# Shortest interatomic distance and c/a ratio across crystals that contain carbon

Using the unnamed code and PBEsol, the shortest interatomic distance and c/a ratio were calculated for 10 crystals that contain carbon, as listed in the table below. The mean atomic mass in the table is not a calculated result. It follows directly from the formula.

| crystal | shortest distance (Å) | c/a | mean atomic mass (u) |
|---|---|---|---|
| Ti3SiC2 (P6_3/mmc) | 2.074 | 5.777 | 32.6 |
| Ti2CdC (P6_3/mmc) | 2.094 | 4.678 | 55.0 |
| V2AlC (P6_3/mmc) | 1.998 | 4.526 | 35.2 |
| Ti2AlC (P6_3/mmc) | 2.090 | 4.490 | 33.7 |
| Cr2GaC (P6_3/mmc) | 1.944 | 4.373 | 46.4 |
| Ti2GeC (P6_3/mmc) | 2.104 | 4.221 | 45.1 |
| Cr2GeC (P6_3/mmc) | 1.959 | 4.103 | 47.2 |
| Re2C (P6_3/mmc) | 2.148 | 3.468 | 128.1 |
| Ta2C (P-3m1) | 2.178 | 1.590 | 124.6 |
| W2C (P-31m) | 2.088 | 0.911 | 126.6 |

Ti3SiC2 has the largest c/a ratio in the table, at 5.777, and W2C the smallest, at 0.911. The c/a ratio mostly falls as the mean atomic mass rises. It does not hold for Ti2CdC and Ti2GeC. Here the crystal with the higher mean atomic mass, Ti2CdC (55.0 u against 45.1 u), is also the one whose c/a ratio is larger (4.678 against 4.221). The 4 crystals that contain titanium have a mean c/a ratio of 4.792, the others one of 3.162. Although the mean atomic mass is almost the same for Re2C and W2C, at 128.1 u and 126.6 u, the c/a ratio differs clearly: 3.468 against 0.911.